Table of formation energy and density of states near the Fermi level for 6 crystals of space group R-3m that contain tellurium. The calculations were done in the unnamed plane-wave code with PBE+D3(BJ).

| crystal | formation energy (eV/atom) | DOS within 0.2 eV of the Fermi level (states/eV per atom) |
|---|---|---|
| Mo4Te3 | 0.34 | 0.799 |
| Al4Te3 | -0.10 | 0.369 |
| In2Te3 | -0.25 | 0.271 |
| In4Te3 | -0.25 | 0.469 |
| Ga2TeSe2 | -0.36 | 0.292 |
| Al2TeSe2 | -0.63 | 0.175 |

Mo4Te3 comes out with the highest formation energy, 0.34 eV/atom. The lowest formation energy belongs to Al2TeSe2, at -0.63 eV/atom. There is a general tendency for a higher density of states near the Fermi level to come with a higher formation energy. Compare In4Te3 with Al4Te3: density of states near the Fermi level is 0.469 states/eV per atom and 0.369 states/eV per atom, formation energy is -0.25 eV/atom and -0.10 eV/atom. So In4Te3 has the higher density of states near the Fermi level but the lower formation energy.